Table of band gap and lattice parameter b for crystals of space group Cmm2 that contain arsenic

Calculations with r2SCAN in the unnamed code give the band gap and lattice parameter b of the 8 crystals of space group Cmm2 that contain arsenic shown in the table. The column for mean atomic mass reflects the formula alone, not the calculations.

```
crystal	mean atomic mass (u)	band gap (eV)	b (Å)
AlGa3Bi2As2	100.49	0.00	8.4796
Al2In2Sb3As	90.48	0.56	8.8405
AlGa3Sb2As2	78.69	0.46	8.3559
Ga2In2AsP3	67.12	1.04	8.0903
Cu3AsSe2S2	60.95	0.00	7.6934
Al2In2AsP3	56.43	1.62	8.1157
AlGa3As2N2	51.75	0.00	7.2072
Mg2Sb3AsO12	37.82	1.85	6.5275
```

Mg2Sb3AsO12 has the smallest lattice parameter b (6.5275 Å), and Al2In2Sb3As the largest (8.8405 Å). A higher mean atomic mass tends to go with a larger lattice parameter b. AlGa3Bi2As2 departs from this: its mean atomic mass is higher than that of Al2In2Sb3As (100.49 u against 90.48 u), yet its lattice parameter b is smaller (8.4796 Å against 8.8405 Å).